Computed densities of states near the Fermi level for crystals that contain cobalt

The following table gives calculated values of densities of states near the Fermi level for 8 crystals that contain cobalt. The calculations were carried out in VASP 6.6.1 at the PBE level. All calculations start from crystal structures that had been relaxed beforehand with LDA. The mean atomic mass is included for comparison. It follows from the formula and is not an outcome of the calculations.

```
crystal             DOS within 0.2 eV of the Fermi level (states/eV per atom)  mean atomic mass (u)
Co4Ru3 (C2/m)                                                            1.35                 76.99
Al3CoAu (P3m1)                                                           0.23                 67.37
Al2CoRu (P2_1)                                                           0.76                 53.49
La2CoRuO6 (Fm-3m)                                                        0.52                 53.38
ZnCo6GeC2 (P4/mmm)                                                       0.57                 51.56
Co2C (Pnnm)                                                              0.83                 43.29
AlCo (CsCl type)                                                         0.39                 42.96
TiCoSi4 (Amm2)                                                           0.55                 36.52
```

At the upper end of the density of states near the Fermi level values stands Co4Ru3 with 1.35 states/eV per atom, and at the lower end stands Al3CoAu with 0.23 states/eV per atom. In the present set, the mean atomic mass varies without any clear dependence on the density of states near the Fermi level. If only the 3 crystals that contain ruthenium are considered, the average density of states near the Fermi level is 0.88 states/eV per atom, whereas the other crystals give an average of 0.51 states/eV per atom.